The table lists 13 indium vacancies with their defect formation energy and outward shift of the neighbours. All values were calculated with MACE-MPA-0 in MACE 0.3.16.

| crystal | crystal structure | defect | defect formation energy (eV) | mean outward shift of neighbours (Å) |
|---|---|---|---|---|
| GaIn2Se4 | – | In vacancy (4-fold site), sheet, cell of 27 atoms | 0.5 | −0.4 |
| GaIn4Sb3As2 | Cm | In vacancy (site 4 of 4), cell of 29 atoms | 1.1 | −0.4 |
| InAlSb2 | P-4m2 | In vacancy, cell of 31 atoms | 1.4 | −0.3 |
| Sc2GaIn2N5 | R3m | In vacancy (site 2 of 2), cell of 29 atoms | 1.6 | 0.1 |
| Hf2InC | P6_3/mmc | In vacancy, cell of 31 atoms | 2.0 | 0.0 |
| InCuSe2 | P-4m2 | In vacancy, cell of 31 atoms | 2.1 | −0.2 |
| In4SbAs2P | Pmm2 | In vacancy (next to 2 As and 2 P), cell of 31 atoms | 2.2 | −0.2 |
| AlIn2P3 | P3m1 | In vacancy (site 1 of 2), cell of 23 atoms | 3.0 | −0.2 |
| AlInS3 | R-3 | In vacancy, cell of 29 atoms | 3.6 | 0.0 |
| GaInS3 | R3c | In vacancy, cell of 29 atoms | 3.7 | −0.1 |
| AlIn2N3 | Cmc2_1 | In vacancy (site 2 of 2), cell of 23 atoms | 5.5 | 0.2 |
| Sc2GaInO6 | R3 | In vacancy, cell of 39 atoms | 7.2 | 0.2 |
| ScInO3 | R32 | In vacancy, cell of 39 atoms | 7.3 | 0.2 |

Of all crystals in the table, the In vacancy in ScInO3 has the highest defect formation energy and the In vacancy in GaIn2Se4 the lowest. The outward shift of the neighbours and the defect formation energy tend to rise together. A larger outward shift of the neighbours usually comes with a higher defect formation energy. An exception to the trend: the In vacancy in Sc2GaIn2N5 has a larger outward shift of the neighbours than the In vacancy in AlIn2P3 (0.1 Å against −0.2 Å), but a lower defect formation energy (1.6 eV against 3.0 eV). The In vacancy in Hf2InC and the In vacancy in In4SbAs2P form one more exception. The outward shift of the neighbours is larger for the In vacancy in Hf2InC (0.0 Å) than for the In vacancy in In4SbAs2P (−0.2 Å). The defect formation energy, however, is lower for the In vacancy in Hf2InC. It is 2.0 eV, compared with 2.2 eV for the In vacancy in In4SbAs2P. The 3 crystals that contain scandium have a mean defect formation energy of 5.4 eV. The others have a mean of 2.5 eV. The defects carry no charge. Their energies refer to the pure elements as the source and sink of atoms.